This table contains 13 crystals that contain nitrogen. Their extinction coefficient at 193 nm and density were not taken from experiment but calculated with PBEsol in VASP.

\begin{tabular}{lrr}
\hline
crystal & extinction coefficient at 193 nm & density (g/cm³) \\
\hline
Y3AlN (Pm-3m) & 1.62 & 4.846 \\
Lu3AlN (Pm-3m) & 1.66 & 9.785 \\
ScGa3N4 (P-43m) & 2.21 & 5.333 \\
Lu2YAlN (P4/mmm) & 1.62 & 8.017 \\
CaMg2AsN (P4/mmm) & 1.84 & 3.485 \\
CsZn4AsN2 (P4/mmm) & 1.58 & 6.027 \\
Sn2PN3 (P2\_1) & 2.07 & 6.315 \\
CsCd4AsN2 (P4/mmm) & 1.65 & 6.474 \\
Zr3VN4 (Pm-3m) & 1.80 & 7.047 \\
ZnCdC2N4 (R-3m) & 1.31 & 4.542 \\
CaMg2PN (P4/mmm) & 1.80 & 2.714 \\
CuAsN2 (P1) & 1.48 & 5.959 \\
Zr2TiTaN2 (Amm2) & 2.15 & 8.587 \\
\hline
\end{tabular}

Within this set of crystals, the extinction coefficient at 193 nm cannot be inferred from the density, since no clear connection between the two is present. Among the listed crystals, the extinction coefficient at 193 nm of ScGa3N4 is highest and that of ZnCdC2N4 is lowest, with 2.21 and 1.31 respectively.